Listed are 13 films with (010) faces that contain bismuth with their work function and surface energy, as calculated in VASP 6.6.1 with PBEsol.

| crystal | crystal structure | film | work function (eV) | surface energy (J/m²) |
|---|---|---|---|---|
| Al3InBi3As(010) | Cm | 6.6 Å | 4.687 | 0.444 |
| BiSb3Te5Se(010) | Cm | 6.4 Å | 4.687 | 0.398 |
| BiSbTe4(010) | C2/m | 6.9 Å | 4.679 | 0.350 |
| Ga3Bi2As(010) | Imm2 | 6.5 Å | 4.407 | 0.465 |
| InAu3BiSb(010) | P2_1/m | 4.1 Å | 4.358 | 0.507 |
| InBi(010) | Immm | 12.4 Å | 4.285 | 0.346 |
| PdBi2(010) | C2/m | 8.5 Å | 4.258 | 0.766 |
| InCoAuBi(010) | Pmn2_1 | 21.3 Å | 4.188 | 0.997 |
| In2BiSb(010) | P2_1/m | 7.2 Å | 4.057 | 0.474 |
| Ba2Bi2Se3O2(010) | C2/m | 6.2 Å | 3.937 | 0.784 |
| LiBi2(010) | Cmcm | 15.3 Å | 3.901 | 0.619 |
| Ba2Bi3(010) | Immm | 7.8 Å | 3.893 | 0.550 |
| CaBi2(010) | Cmcm | 8.4 Å | 3.345 | 0.658 |

In most pairs of crystals, the one with the higher surface energy had the smaller work function. Against this tendency, InCoAuBi(010) had a higher surface energy than Ba2Bi3(010) (0.997 J/m² and 0.550 J/m²) but a larger work function (4.188 eV and 3.893 eV). Al3InBi3As(010) and InBi(010) were a further exception: Al3InBi3As(010) had the higher surface energy (0.444 J/m² against 0.346 J/m²), yet its work function was larger than that of InBi(010) (4.687 eV against 4.285 eV).